Table of band gaps for crystals that contain antimony

For this table I ran VASP with HSE06+D3(BJ) on 10 crystals that contain antimony and took their band gaps from the output. The atomic positions and cells were taken from a prior PBEsol relaxation. Unlike the other columns, the mean atomic mass needs no calculation. The formula determines it.

| crystal | structure | band gap (eV) | mean atomic mass (u) |
|---|---|---|---|
| Ca3SbN | Pm-3m | 1.085 | 51.2 |
| Al2B2SbAs3 | Cm | 0.188 | 52.8 |
| Al3InSbAs3 | Ima2 | 1.378 | 67.8 |
| AlSb | P6_3/mmc | 0.000 | 74.4 |
| AlSb | Pa-3 | 0.523 | 74.4 |
| In6SbAs2P3 | P-4m2 | 0.671 | 87.8 |
| AgSbSe2 | P3m1 | 0.731 | 96.9 |
| ZnSnSb2 | I-42d | 0.577 | 106.9 |
| GaIn3Sb4 | P-43m | 0.546 | 112.7 |
| InSb | wurtzite | 0.452 | 118.3 |

I looked for a trend between band gap and mean atomic mass, but the values look scattered. I get the largest band gap for Al3InSbAs3 (1.378 eV) and the smallest band gap for AlSb (P6_3/mmc) (0.000 eV).